For 10 crystals of space group C2, the Poisson's ratio, formation energy and volume per atom were calculated with PBE using GPAW. The results are collected in the following table. Mean atomic masses are included for reference. They follow from the formula and are not outputs of the calculations.

```
crystal,Poisson's ratio,formation energy (eV/atom),mean atomic mass (u),volume per atom (Å³)
Ge2Se3S,0.2212,-0.28,69.0,28.41
Si2Te3S,0.2112,-0.17,78.5,32.35
Si2TeS3,0.2081,-0.46,46.7,26.50
In2CdTe2Se2,0.2641,-0.48,107.9,33.58
Si2Se3S,0.2040,-0.47,54.2,26.33
Si2CO6,0.1894,-2.05,18.2,10.72
Ta3NbP4,0.2472,-0.98,95.0,15.93
Si2SeS3,0.2009,-0.57,38.6,24.23
TeSe5,0.2281,0.00,87.1,29.45
TaNb3P4,0.2530,-1.03,72.9,15.96
```

There is a general tendency for the mean atomic mass to be higher in crystals with a higher Poisson's ratio. Not every pair follows the trend, however. TaNb3P4 has a higher Poisson's ratio than TeSe5, with 0.2530 compared with 0.2281, but its mean atomic mass of 72.9 u is lower than the 87.1 u of TeSe5. The 5 crystals that contain silicon have a mean Poisson's ratio of 0.2027, compared with 0.2427 for the remaining ones. The Poisson's ratio ranges from 0.1894 for Si2CO6 to 0.2641 for In2CdTe2Se2.